Here we turn to 14 films with (100) faces. Their density of states near the Fermi level and work function, as listed in the table, come from calculations with r2SCAN performed in GPAW. The crystal structures had been relaxed beforehand with PBEsol.

```
crystal         crystal structure                     film  DOS within 0.2 eV of the Fermi level (states/eV per atom)  work function (eV)
TiSiGe(100)                  C2/m                   13.7 Å                                                       0.32               4.212
La2CdRh2(100)              P4/mbm                   11.4 Å                                                       0.54               2.540
Hf2GaSi(100)               Pmn2_1                    7.4 Å                                                       0.54               4.071
Al3Cu2Ir(100)                Cmmm                    8.4 Å                                                       0.25               4.672
WMoSi2Ge2(100)               C2/m                   16.0 Å                                                       0.29               4.563
NbSiAs(100)                     –  10 Å, As at the surface                                                       0.35               4.487
Zr3Ga2(100)                P4/mbm                    3.6 Å                                                       1.43               3.862
Ba4Sr(100)                   I4/m                   10.8 Å                                                       1.22               2.272
WP(100)                    I4_1md                    8.0 Å                                                       0.43               4.957
SrPtGe3(100)                 I4mm                    6.7 Å                                                       0.43               3.963
ZrNiGe2(100)               Pmn2_1                    7.8 Å                                                       0.42               4.090
ZrCuSiAs(100)              P4/nmm                    7.3 Å                                                       0.48               4.603
TiSi(100)                       –   7 Å, Ti at the surface                                                       0.59               3.883
TiNb(100)                    Cmmm                    9.7 Å                                                       1.31               3.487
```

Of the crystals listed, Zr3Ga2(100) has the highest density of states near the Fermi level, at 1.43 states/eV per atom, and Al3Cu2Ir(100) the lowest, at 0.25 states/eV per atom. Crystals with a higher density of states near the Fermi level tend to have a smaller work function. Counter to this trend, the density of states near the Fermi level of WP(100) (0.43 states/eV per atom) is higher than that of TiSiGe(100) (0.32 states/eV per atom), and yet the work function of WP(100) (4.957 eV) is larger than that of TiSiGe(100) (4.212 eV). Splitting the table, one finds a mean density of states near the Fermi level of 0.36 states/eV per atom among the 4 crystals that contain germanium and of 0.71 states/eV per atom among the others.